Screening of crystals of space group I-4m2: maximum atomic spin moment, degree of spin polarisation near the Fermi level and density of states near the Fermi level

Calculations with PBEsol in GPAW provided the maximum atomic spin moment, degree of spin polarisation near the Fermi level and density of states near the Fermi level of 8 crystals of space group I-4m2, which are presented in the following table. The calculations were performed on structures that had been relaxed with PBE beforehand. The mean atomic mass is determined by the formula of each crystal and is therefore independent of the calculations.

| crystal | max. spin moment of an atom (μB) | mean atomic mass (u) | degree of spin polarisation (%) | DOS within 0.2 eV of the Fermi level (states/eV per atom) |
|---|---|---|---|---|
| Li2MnFeO4 | 3.68 | 23.58 | 44 | 0.47 |
| Li2FeNiO4 | 2.96 | 24.05 | 37 | 0.53 |
| Li2CrFeO4 | 3.59 | 23.21 | 14 | 0.60 |
| MnFePt2 | 3.38 | 125.24 | 55 | 0.72 |
| FeCoPt2 | 2.92 | 126.23 | 55 | 0.92 |
| FeCoNi2 | 2.65 | 58.04 | 68 | 1.07 |
| FeCoPd2 | 2.96 | 81.90 | 72 | 1.08 |
| CeCuAgGe2 | 0.67 | 91.36 | 78 | 1.46 |

Among the crystals in the table, Li2MnFeO4 has the largest maximum atomic spin moment, at 3.68 μB, and CeCuAgGe2 has the smallest maximum atomic spin moment, at 0.67 μB. Crystals with a larger maximum atomic spin moment tend to have a lower density of states near the Fermi level, although the trend is not without exceptions.

One departure from the trend concerns MnFePt2 and Li2FeNiO4. With 3.38 μB against 2.96 μB, MnFePt2 has the larger maximum atomic spin moment, but its density of states near the Fermi level (0.72 states/eV per atom) is higher than that of Li2FeNiO4 (0.53 states/eV per atom). Crystals that contain oxygen, 3 in number, show a mean maximum atomic spin moment of 3.41 μB, while the others show 2.52 μB.